## Calculated Fermi velocities of crystals that contain gallium

This table collects 18 crystals that contain gallium together with their Fermi velocities. The values come from calculations with PBEsol, run in VASP. Keep in mind that the structures were first relaxed with PBE, and only then were the values calculated with another method. The mean atomic mass is worked out from the formula, not from the calculations.

```
crystal               mean Fermi velocity (×10⁵ m/s)  mean atomic mass (u)
GaInSb2 (C2/m)                                 9.543                   107
AlGaPN (R3m)                                   4.888                    35
GaNi2Ru (Heusler)                              1.534                    72
TiGa3 (I4/mmm)                                 5.406                    64
AlGaCo2 (P4/mmm)                               2.543                    54
Mn2AlGa (Pmmm)                                 4.172                    52
AlGaSbN (P3m1)                                 8.608                    58
LiGa2Ru (Heusler)                              6.910                    62
GaInAs2 (C2/m)                                 7.080                    84
Ga2SbAs (P-4m2)                               10.215                    84
GaCo2Sn (P4/mmm)                               4.361                    77
BaGaCu2 (R-3m)                                 5.745                    84
GaCdGeH (P3m1)                                 9.323                    64
AlGaFe2 (P4/mmm)                               2.605                    52
GaAlSb2 (Cm)                                   9.495                    85
CaGa2 (P6/mmm)                                 5.681                    60
Ga2Au (antifluorite)                          11.242                   112
Ga2TeS (R-3m)                                  8.082                    75
```

There is a tendency here: a higher mean atomic mass usually goes along with a higher Fermi velocity. GaCo2Sn and AlGaSbN go against this. With 77 u, GaCo2Sn has the higher mean atomic mass (for AlGaSbN it is 58 u), but the Fermi velocity of GaCo2Sn, 4.361 ×10⁵ m/s, is lower than that of AlGaSbN, 8.608 ×10⁵ m/s. The Fermi velocity runs from 1.534 ×10⁵ m/s for GaNi2Ru up to 11.242 ×10⁵ m/s for Ga2Au.